**Band gap and effective hole mass of crystals of space group Pm**

We calculated the band gap and effective hole mass of 6 crystals of space group Pm with LDA, using Quantum ESPRESSO. The table collects the results. The geometries come from an earlier relaxation with rev-vdW-DF2, not from the method used for the values. The column with the mean atomic mass needs no calculation. The formula fixes it.

| crystal | band gap (eV) | hole mass (mₑ) | mean atomic mass (u) |
|---|---|---|---|
| WMo3Te6SeS | 0.600 | 1.59 | 112.4 |
| Mo4Te3Se4S | 0.596 | 1.33 | 92.9 |
| Ge3SnS4 | 0.875 | 0.43 | 58.1 |
| Ge4TeSeS2 | 0.410 | 0.75 | 70.2 |
| WMo3Te4S4 | 0.474 | 1.22 | 92.5 |
| Ge4TeSe2S | 0.500 | 0.32 | 76.0 |

Crystals with a larger effective hole mass mostly have a higher mean atomic mass too. Ge4TeSe2S and Ge3SnS4 are one counterexample. The effective hole mass of Ge3SnS4 (0.43 mₑ) is larger than that of Ge4TeSe2S (0.32 mₑ), but the mean atomic mass of Ge3SnS4 (58.1 u) is lower than that of Ge4TeSe2S (76.0 u). Split the table: 3 crystals contain molybdenum. Their mean effective hole mass is 1.38 mₑ, against 0.50 mₑ for the rest.